Table of ionisation energy, electron affinity and minimum direct gap for films that contain gallium

We calculate the ionisation energy, electron affinity and minimum direct gap of 18 films that contain gallium with HSE06@PBE, using GPAW, and collect the results below. These calculations use structures previously relaxed with LDA.

```
crystal           crystal structure                    film  ionisation energy (eV)  electron affinity (eV)  minimum direct gap (eV)
LiGaO2(11-20)                  R-3m                   8.7 Å                   7.211                     2.8                     4.41
AlGaO3(100)                    C2/m                   5.8 Å                   8.091                     3.0                     5.07
AlGaInAs3(11-20)               P3m1                   4.1 Å                   5.703                     3.4                     2.45
AlGa4As5(010)                    Cm                   4.0 Å                   5.686                     3.4                     2.45
Al2GaP3(11-20)                 P3m1                   3.8 Å                   6.360                     3.5                     3.06
GaAs(10-10)                wurtzite                  10.3 Å                   5.219                     3.5                     1.74
GaP(10-10)                 wurtzite                   6.6 Å                   5.700                     3.6                     2.39
Ga3As2P(10-10)                    –  10 Å, P at the surface                   5.551                     3.6                     1.95
GaIn2AsP2(010)                 Imm2                  12.2 Å                   5.334                     3.6                     1.69
GaAl3As4(010)                    Cm                   9.9 Å                   5.758                     3.7                     2.39
GaBP2(11-20)                    R3m                   3.5 Å                   6.091                     3.8                     2.34
AlGaInN3(001)                  P2_1                   9.8 Å                   6.894                     4.0                     2.92
GaInN2(11-20)                  P3m1                   6.6 Å                   6.097                     4.2                     1.90
Ga3AlAs4(010)                    Cm                   6.0 Å                   5.727                     4.3                     1.49
GaAlP2(100)                   P-4m2                  13.4 Å                   5.960                     4.3                     2.13
GaTlSe2(100)                 I4/mcm                   3.9 Å                   5.932                     4.4                     1.54
Ga2InAs3(100)                  Imm2                   6.1 Å                   5.293                     4.5                     1.31
GaIn2P3(100)                   Imm2                   6.0 Å                   5.643                     4.5                     1.61
```

The minimum direct gap and the electron affinity mostly move in opposite directions across the table. AlGaInN3(001) and GaAs(10-10) go the other way. AlGaInN3(001) has the larger minimum direct gap, 2.92 eV against 1.74 eV, and still its electron affinity is larger, 4.0 eV against 3.5 eV. The tendency also fails for GaAlP2(100) relative to GaIn2AsP2(010). The minimum direct gap of GaAlP2(100) is larger, at 2.13 eV against 1.69 eV, but its electron affinity is larger, at 4.3 eV against 3.6 eV.